# Crystals of two elements, with calculated volume per atom and density

Listed below are 14 crystals of two elements with their volume per atom and density, as calculated with r2SCAN in VASP. Unlike the other columns, the mean atomic mass was derived from the formula rather than calculated.

| crystal | structure | volume per atom (Å³) | density (g/cm³) | mean atomic mass (u) |
|---|---|---|---|---|
| Pt2Ge | P-62m | 15.50 | 16.5 | 154 |
| RuRe | WC type | 14.08 | 16.9 | 144 |
| Ta5Ge3 | I4/mcm | 16.53 | 14.1 | 140 |
| Hf3As2 | C2/m | 19.36 | 11.8 | 137 |
| CuPt | P4/mmm | 13.51 | 15.9 | 129 |
| TaV | P-3m1 | 16.23 | 11.9 | 116 |
| LaSc | Pmma | 31.05 | 4.9 | 92 |
| ZrAs | P6_3/mmc | 20.50 | 6.7 | 83 |
| Ag2O | antifluorite | 15.49 | 8.3 | 77 |
| Zr3Al | P6_3/mmc | 21.07 | 5.9 | 75 |
| Nb3B2 | P4/mbm | 12.67 | 7.9 | 60 |
| Si2Sn | Pm | 24.65 | 3.9 | 58 |
| YCl3 | ReO3 type | 36.40 | 2.2 | 49 |
| Li3As | P6_3/mmc | 15.85 | 2.5 | 24 |

The table showed a tendency for crystals of higher density to have a smaller volume per atom. An exception was Pt2Ge: its density of 16.5 g/cm³ was higher than the 7.9 g/cm³ of Nb3B2, yet its volume per atom, 15.50 Å³, was larger than that of Nb3B2, 12.67 Å³. Despite taking up more room per atom, Pt2Ge was denser than Nb3B2. Its atoms weighed 154 u on average, against 60 u for Nb3B2, and this explained the result. YCl3 showed the largest volume per atom in the table (36.40 Å³), while the smallest volume per atom, 12.67 Å³, was found for Nb3B2.